# Crystals of three elements: Fermi velocity and density of states near the Fermi level

We calculate the Fermi velocity and density of states near the Fermi level of 12 crystals of three elements with LDA+SOC, running FLEUR, and collect the results in this table. The crystal structures come from an earlier relaxation with PBE. Unlike the other columns, the mean atomic mass follows from the formula rather than from the calculations.

```
crystal  structure  mean atomic mass (u)  mean Fermi velocity (×10⁵ m/s)  DOS within 0.2 eV of the Fermi level (states/eV per atom)
Ag2PdSn    Heusler                 110.2                            8.67                                                        0.4
CuAg2Sn    Heusler                  99.5                           11.34                                                        0.2
Ta2SiGe       Pmmm                 115.7                            6.79                                                        0.5
ZrNbC2      P4/mmm                  52.0                            6.54                                                        0.3
Ti2SiGe       Pmmm                  49.1                            3.56                                                        0.6
Zr2SiGe       Pmmm                  70.8                            3.83                                                        0.4
LiAg2Sn    Heusler                  85.3                           11.30                                                        0.2
TaVC2       P4/mmm                  64.0                            5.08                                                        0.5
HfNbC2      P4/mmm                  73.9                            6.79                                                        0.3
Hf2SiGe       Pmmm                 114.4                            4.40                                                        0.4
NbVC2       P4/mmm                  42.0                            4.97                                                        0.5
TiNbC2      P4/mmm                  41.2                            6.12                                                        0.3
```

As a rule, though not without exceptions, the density of states near the Fermi level is lower where the Fermi velocity is higher. Ag2PdSn and ZrNbC2 run against this tendency: Ag2PdSn has the higher Fermi velocity (8.67 ×10⁵ m/s against 6.54 ×10⁵ m/s), yet its density of states near the Fermi level is higher (0.4 states/eV per atom against 0.3 states/eV per atom). The Fermi velocity rises steadily as one element moves down its group: Ti2SiGe 3.56 ×10⁵ m/s, Zr2SiGe 3.83 ×10⁵ m/s, Hf2SiGe 4.40 ×10⁵ m/s.